Shear modulus, maximum zone-centre phonon frequency without LO shift and Debye temperature for crystals that contain tellurium

The table lists 15 crystals that contain tellurium. For each, it gives the shear modulus, maximum zone-centre phonon frequency without LO shift and Debye temperature. The values were calculated with PBEsol in GPAW 26.7.0.

```
crystal,shear modulus (GPa),"max. phonon at Γ, no LO shift (cm⁻¹)",elastic Debye temperature (K)
MoTeO6 (P4mm),110.5,950,658.37
WTeO6 (P4mm),121.0,991,610.37
CaTe (rock salt),25.4,163,250.06
B2Te5 (I4/m),25.3,630,225.35
Zn3CdTe3Se (Pmm2),22.0,203,215.17
NaInTe2 (R-3m),17.9,163,192.63
ZnCdTe2 (P3m1),17.9,176,186.22
Zn2HgTe3 (P3m1),19.8,185,185.57
GaAuTe2 (I-42d),20.6,202,180.99
Cd4Te2SeS (Cm),15.4,259,177.86
CdSnPbTe3 (P3m1),20.0,130,174.44
Cd5Te4Se (R3m),14.7,183,165.68
GaTlTe2 (I4/mcm),16.3,223,158.24
ZnHg2Te3 (I-4m2),16.4,172,157.27
LiZnPTe4 (I-4),8.0,352,137.73
```

Shear modulus and Debye temperature tended to rise together. A higher shear modulus usually came with a higher Debye temperature. An exception appeared with GaAuTe2. Its shear modulus of 20.6 GPa exceeded the 17.9 GPa of NaInTe2. Its Debye temperature of 180.99 K was nonetheless lower than that of NaInTe2, which was 192.63 K. The highest shear modulus belonged to WTeO6. It came to 121.0 GPa. The lowest belonged to LiZnPTe4, at 8.0 GPa.